# Computed outward shift of the neighbours, maximum shift of a host atom and maximum gap near the Fermi level of indium vacancies

This memo covers 10 indium vacancies. For each one the table gives outward shift of the neighbours, maximum shift of a host atom and maximum gap near the Fermi level, as calculated with PBE in Quantum ESPRESSO 7.5.

| crystal | crystal structure | defect | mean outward shift of neighbours (Å) | max. shift of a host atom (Å) | max. gap near the Fermi level (eV) |
|---|---|---|---|---|---|
| InAgO2 | R-3m | In vacancy, cell of 27 atoms | 0.27 | 0.28 | 0.800 |
| GaIn2BiO6 | R3 | In vacancy (site 1 of 2), cell of 29 atoms | 0.19 | 0.59 | 1.435 |
| InAlN2 | Pmc2_1 | In vacancy, cell of 31 atoms | 0.17 | 0.25 | 0.645 |
| AlIn3O6 | R3 | In vacancy (site 2 of 3), cell of 39 atoms | 0.15 | 0.34 | 1.480 |
| GaInO3 | R-3 | In vacancy, cell of 39 atoms | 0.14 | 0.20 | 1.490 |
| YSc2InN4 | C2/m | In vacancy, cell of 31 atoms | 0.14 | 0.16 | 1.163 |
| GaInCu2O4 | P-3m1 | In vacancy, cell of 31 atoms | 0.13 | 0.22 | 0.322 |
| YAl2InN4 | P3m1 | In vacancy, cell of 31 atoms | 0.12 | 0.17 | 0.316 |
| ScInN2 | Amm2 | In vacancy (site 3 of 3), cell of 23 atoms | 0.11 | 0.13 | 0.891 |
| Sc2InN3 | P-3m1 | In vacancy, cell of 23 atoms | 0.11 | 0.11 | 1.354 |

In most cases a larger maximum shift of a host atom goes along with a larger outward shift of the neighbours. The trend breaks for the In vacancy in GaInCu2O4 and the In vacancy in YSc2InN4. With 0.22 Å against 0.16 Å, the maximum shift of a host atom of the In vacancy in GaInCu2O4 is larger, while its outward shift of the neighbours of 0.13 Å is smaller than the 0.14 Å of the In vacancy in YSc2InN4.